### Comparing mean nearest-neighbour distance and surface energy across films with (11-20) faces that contain nitrogen

Below are 7 films with (11-20) faces that contain nitrogen. Their mean nearest-neighbour distance and surface energy come from calculations with SevenNet-l3i5, run in SevenNet.

| crystal | crystal structure | film | mean nearest-neighbour distance (Å) | surface energy (J/m²) |
|---|---|---|---|---|
| ScV2BrN2(11-20) | P-6m2 | 9.4 Å | 2.096 | 0.2 |
| ZnPbPN(11-20) | P3m1 | 7.5 Å | 2.135 | 0.4 |
| ZnSiN2(11-20) | P3m1 | 6.2 Å | 1.770 | 1.0 |
| GaN(11-20) | wurtzite | 11.1 Å | 1.926 | 1.6 |
| GaAlN2(11-20) | P3m1 | 6.3 Å | 1.858 | 1.9 |
| Ti2VCN2(11-20) | P3m1 | 8.9 Å | 1.987 | 2.4 |
| TaN(11-20) | WC type | 8.8 Å | 2.157 | 2.5 |

Of all the crystals here, TaN(11-20) has the largest mean nearest-neighbour distance, with 2.157 Å. The smallest mean nearest-neighbour distance is found for ZnSiN2(11-20), with 1.770 Å. The surface energy and the mean nearest-neighbour distance show no clear relation in this table.